### Values of band gap, ionisation energy and electron affinity in a set of films that contain oxygen

Below are HSE06 values of band gap, ionisation energy and electron affinity for 12 films that contain oxygen, all calculated with VASP 6.6.1. Lattice parameters and atomic positions were fixed at the values from a PBE relaxation.

| crystal | crystal structure | film | band gap (eV) | ionisation energy (eV) | electron affinity (eV) |
|---|---|---|---|---|---|
| GeO2(0001) | – | 10 Å, O at the surface | 5.1 | 9.598 | 4.482 |
| TiO2(100) | I4_1/amd | 7.6 Å | 3.9 | 8.238 | 4.339 |
| YTaO4(100) | I-4m2 | 4.0 Å | 5.9 | 8.105 | 2.215 |
| PbAs2O6(11-20) | P-31m | 5.0 Å | 4.9 | 7.976 | 3.087 |
| ZrHfO4(100) | I-4m2 | 6.0 Å | 5.2 | 7.549 | 2.317 |
| ZnBeO2(11-20) | P3m1 | 8.9 Å | 4.1 | 7.106 | 3.027 |
| HfO2(001) | I4_1/amd | 7.9 Å | 5.2 | 6.948 | 1.714 |
| SrBiBrO2(100) | Cmcm | 11.7 Å | 2.7 | 6.933 | 4.215 |
| HfAl2PbO6(11-20) | P-3m1 | 3.5 Å | 3.8 | 6.043 | 2.244 |
| Al2CO(100) | Ima2 | 7.9 Å | 1.2 | 5.378 | 4.227 |
| SrO(001) | rock salt | 7.8 Å | 3.3 | 4.532 | 1.187 |
| Y2O3(0001) | R-3c | 5.1 Å | 3.1 | 4.277 | 1.181 |

Across the table, a higher ionisation energy and a larger band gap generally occur together. Exceptions exist. One is TiO2(100), whose ionisation energy of 8.238 eV is higher than the 6.948 eV of HfO2(001), while its band gap of 3.9 eV is smaller than the 5.2 eV of HfO2(001). The band gap is largest for YTaO4(100), at 5.9 eV, and smallest for Al2CO(100), at 1.2 eV.